# The electron affinity and minimum direct gap of films that contain aluminium

Each row of the table is one of 11 films that contain aluminium. The columns give the electron affinity and minimum direct gap from r2SCAN calculations. VASP was used for all of them. The atomic positions and cells had already been relaxed with LDA.

```json
[
  {"crystal": "AlGa4As3P2(11-20)", "crystal structure": "R3m", "film": "7.8 Å", "electron affinity (eV)": 4.09, "minimum direct gap (eV)": 1.8},
  {"crystal": "InAlN2(110)", "crystal structure": "I-42d", "film": "9.9 Å", "electron affinity (eV)": 3.98, "minimum direct gap (eV)": 1.7},
  {"crystal": "ScAlN2(110)", "crystal structure": "P4/mmm", "film": "12.8 Å", "electron affinity (eV)": 2.07, "minimum direct gap (eV)": 1.6},
  {"crystal": "AlGa4As5(010)", "crystal structure": "Cm", "film": "8.0 Å", "electron affinity (eV)": 4.02, "minimum direct gap (eV)": 1.5},
  {"crystal": "AlSb(110)", "crystal structure": "zinc blende", "film": "10.8 Å", "electron affinity (eV)": 4.35, "minimum direct gap (eV)": 1.4},
  {"crystal": "Al5InSb6(10-10)", "crystal structure": "P31m", "film": "19.6 Å", "electron affinity (eV)": 3.87, "minimum direct gap (eV)": 1.4},
  {"crystal": "GaAl3As4(010)", "crystal structure": "Cm", "film": "6.0 Å", "electron affinity (eV)": 4.45, "minimum direct gap (eV)": 1.3},
  {"crystal": "GaAlAs2(010)", "crystal structure": "Cm", "film": "6.0 Å", "electron affinity (eV)": 4.46, "minimum direct gap (eV)": 1.2},
  {"crystal": "Sc2AlIn3N6(010)", "crystal structure": "C2/m", "film": "14.3 Å", "electron affinity (eV)": 3.21, "minimum direct gap (eV)": 0.9},
  {"crystal": "Al3As2P(100)", "crystal structure": "I-4m2", "film": "5.9 Å", "electron affinity (eV)": 5.10, "minimum direct gap (eV)": 0.8},
  {"crystal": "NaAlSi(100)", "crystal structure": "P4/nmm", "film": "8.1 Å", "electron affinity (eV)": 3.22, "minimum direct gap (eV)": 0.4}
]
```

Of all crystals in the table, AlGa4As3P2(11-20) has the largest minimum direct gap, at 1.8 eV. The smallest minimum direct gap belongs to NaAlSi(100), at 0.4 eV. Compare the minimum direct gap with the electron affinity. No clear pattern connects the two in this table.